In the table below are the basal-plane Drude plasma energy, formation energy, density and c-axis product of resistivity and mean free path of 6 crystals of space group R-3m that contain nickel. These values were not taken from elsewhere but calculated by us with PBE in VASP.

| crystal | basal-plane Drude plasma energy (eV) | formation energy (eV/atom) | density (g/cm³) | c-axis product of resistivity and mean free path (×10⁻¹⁶ Ω m²) |
|---|---|---|---|---|
| FeCo2Ni | 6.0 | 0.0360 | 8.69 | 7.5 |
| Co2NiIr | 6.5 | 0.0813 | 12.57 | 7.2 |
| Al3Ni | 6.5 | −0.2363 | 3.98 | 13.8 |
| Co2NiCu | 6.6 | 0.0713 | 8.94 | 9.7 |
| FeNi2Pt | 6.8 | −0.0269 | 12.12 | 10.3 |
| Al4Ni | 7.6 | −0.1870 | 3.70 | 7.5 |

Looking across the table, the density and the formation energy mostly move together, so that a higher density usually comes with a higher formation energy. Against this trend, Al3Ni combines a higher density than Al4Ni (3.98 g/cm³ versus 3.70 g/cm³) with a formation energy that is lower (−0.2363 eV/atom versus −0.1870 eV/atom).